The table reports elastic constant C11, elastic constant C13 and maximum zone-centre phonon frequency without LO shift for 8 crystals that contain phosphorus. These values were not measured but calculated, with PET-OMat-S in UPET 0.3.1.

```
crystal    structure  C11 (GPa)  C13 (GPa)  max. phonon at Γ, no LO shift (cm⁻¹)
Ta2VP3           P-6     167.66     103.54                                408.74
In2SbP          R-3m      81.68      36.99                                171.10
Nb3P2C           R32     286.85     157.31                                397.96
InGe2BiP4        I-4      90.76      38.24                                323.54
VMnP2          P-3m1     189.42     157.12                                383.06
In5As3P2         R3m      94.48      27.01                                302.42
Ga2PCl          R-3m      70.94      36.01                                239.43
Ba2AlPSe6     P4/mmm      91.73      32.19                                234.24
```

The highest maximum zone-centre phonon frequency without LO shift in the table is found for Ta2VP3 (408.74 cm⁻¹), and the lowest maximum zone-centre phonon frequency without LO shift for In2SbP (171.10 cm⁻¹). Crystals with a higher maximum zone-centre phonon frequency without LO shift tend to have a higher elastic constant C11 as well. An exception to this tendency is provided by Ta2VP3 and Nb3P2C: Ta2VP3 has the higher maximum zone-centre phonon frequency without LO shift of the two (408.74 cm⁻¹ against 397.96 cm⁻¹), yet its elastic constant C11 (167.66 GPa) is lower than that of Nb3P2C (286.85 GPa).